Computed elastic constant C11, elastic constant C12 and Poisson's ratio across crystals that contain bromine

Calculations with PET-MAD-S 1.6 in UPET 0.3.1 give the elastic constant C11, elastic constant C12 and Poisson's ratio of 10 crystals that contain bromine, collected in the table below. The mean atomic mass is not a result of the calculations. It follows directly from the chemical formula.

```json
[
  {"crystal": "Cs2Na2PBr (P4mm)", "C11 (GPa)": 33.79, "C12 (GPa)": 1, "Poisson's ratio": 0.25, "mean atomic mass (u)": 70},
  {"crystal": "K2Na3Br5 (I4/mmm)", "C11 (GPa)": 32.45, "C12 (GPa)": 16, "Poisson's ratio": 0.26, "mean atomic mass (u)": 55},
  {"crystal": "Rb2Na2PBr (P4mm)", "C11 (GPa)": 38.33, "C12 (GPa)": 0, "Poisson's ratio": 0.27, "mean atomic mass (u)": 55},
  {"crystal": "TiZnBr6 (R-3)", "C11 (GPa)": 43.91, "C12 (GPa)": 13, "Poisson's ratio": 0.27, "mean atomic mass (u)": 74},
  {"crystal": "KSnPBr2 (P-6m2)", "C11 (GPa)": 45.82, "C12 (GPa)": 26, "Poisson's ratio": 0.29, "mean atomic mass (u)": 70},
  {"crystal": "Zn2CdBr4F2 (I4/mmm)", "C11 (GPa)": 60.24, "C12 (GPa)": 24, "Poisson's ratio": 0.32, "mean atomic mass (u)": 67},
  {"crystal": "Rb2LiRhBr6 (P-3m1)", "C11 (GPa)": 29.39, "C12 (GPa)": 9, "Poisson's ratio": 0.33, "mean atomic mass (u)": 76},
  {"crystal": "CsTlBr2 (P-3m1)", "C11 (GPa)": 18.43, "C12 (GPa)": 12, "Poisson's ratio": 0.34, "mean atomic mass (u)": 124},
  {"crystal": "LaSc2S4Br (P4/mmm)", "C11 (GPa)": 85.77, "C12 (GPa)": 58, "Poisson's ratio": 0.37, "mean atomic mass (u)": 55},
  {"crystal": "LiCuBrCl (P3m1)", "C11 (GPa)": 54.01, "C12 (GPa)": 35, "Poisson's ratio": 0.38, "mean atomic mass (u)": 46}
]
```

LaSc2S4Br tops the list for elastic constant C11 with 85.77 GPa, while CsTlBr2 comes last with 18.43 GPa. Where the elastic constant C12 is higher, the elastic constant C11 is mostly higher too. Not every pair fits. With an elastic constant C12 of 12 GPa, CsTlBr2 is ahead of Rb2Na2PBr at 0 GPa, but its elastic constant C11 of 18.43 GPa is lower than the 38.33 GPa of Rb2Na2PBr. Calculations of this kind cannot tell whether all of these crystals can actually be made, and some of them exist only on paper.